## Crystals that contain oxygen: band gaps

This table summarizes band gaps of 15 crystals that contain oxygen, as computed at the HSEsol level with the unnamed code. Before the present calculations, each structure was relaxed with PBE. The mean atomic mass is not a calculated result but follows from the formula.

| crystal | structure | band gap (eV) | mean atomic mass (u) |
|---|---|---|---|
| Li7BiO6 | R3 | 3.4 | 25.25 |
| BaSrRu2O6 | Imm2 | 0.0 | 52.31 |
| NbMoO5 | Amm2 | 0.0 | 38.41 |
| Mn2NiO3 | P-3m1 | 2.8 | 36.09 |
| MoO2 | rutile | 0.0 | 42.65 |
| Sr2ZrHfO6 | Amm2 | 5.0 | 54.09 |
| Co2RuO4 | Imma | 0.0 | 40.42 |
| TiO2 | fluorite | 2.5 | 26.62 |
| Sr2TiPbO6 | P4/mmm | 1.2 | 52.63 |
| LaYNb2O8 | C2 | 5.3 | 45.13 |
| MgBe3O4 | Amm2 | 6.8 | 14.42 |
| HfSeO5 | Pnma | 4.4 | 48.21 |
| La2ScAlO6 | P4/mmm | 4.2 | 44.58 |
| Zr3TiO8 | C222 | 4.4 | 37.46 |
| ZnSnO3 | C2/m | 2.3 | 46.42 |

Across these crystals, band gap does not follow mean atomic mass in any evident way.